Values of mean nearest-neighbour distance and surface energy were computed with PET-OMAD-S in UPET 0.3.1 for 16 films that contain phosphorus. They are listed below.

| crystal | crystal structure | film | mean nearest-neighbour distance (Å) | surface energy (J/m²) |
|---|---|---|---|---|
| TaNbAsP(010) | Cm | 8.4 Å | 2.495 | 2.588 |
| NbP(11-20) | WC type | 8.2 Å | 2.482 | 2.431 |
| Ir2P(111) | antifluorite | 9.7 Å | 2.370 | 2.297 |
| NbAsP(100) | C2/m | 15.8 Å | 2.460 | 2.202 |
| SrLi4P2(10-10) | R-3m | 6.1 Å | 2.463 | 0.991 |
| GaAlP2(11-20) | R3m | 9.7 Å | 2.337 | 0.951 |
| AlP(10-10) | wurtzite | 10.0 Å | 2.321 | 0.894 |
| HfP(001) | rock salt | 13.1 Å | 2.537 | 0.803 |
| GaP(10-10) | wurtzite | 10.1 Å | 2.311 | 0.756 |
| GaIn2P3(100) | I-4m2 | 8.1 Å | 2.440 | 0.726 |
| AlIn4AsP4(11-20) | R3m | 8.3 Å | 2.480 | 0.662 |
| HgP4(010) | P2_1/c | 15.6 Å | 2.262 | 0.610 |
| ZnSnAsP(11-20) | R3m | 4.1 Å | 2.411 | 0.538 |
| GaAuAsP(11-20) | R3m | 7.8 Å | 2.354 | 0.525 |
| Al2GaInSb2P2(010) | Cm | 8.3 Å | 2.449 | 0.494 |
| In4SbAsP2(010) | Cm | 4.4 Å | 2.553 | 0.471 |

With 2.553 Å, In4SbAsP2(010) has the largest mean nearest-neighbour distance in the table, while HgP4(010) has the smallest, 2.262 Å. No clear relation between the mean nearest-neighbour distance and the surface energy can be seen in this table. NbP(11-20) and AlIn4AsP4(11-20) have nearly the same mean nearest-neighbour distance (2.482 Å and 2.480 Å) but clearly different surface energies (2.431 J/m² and 0.662 J/m²).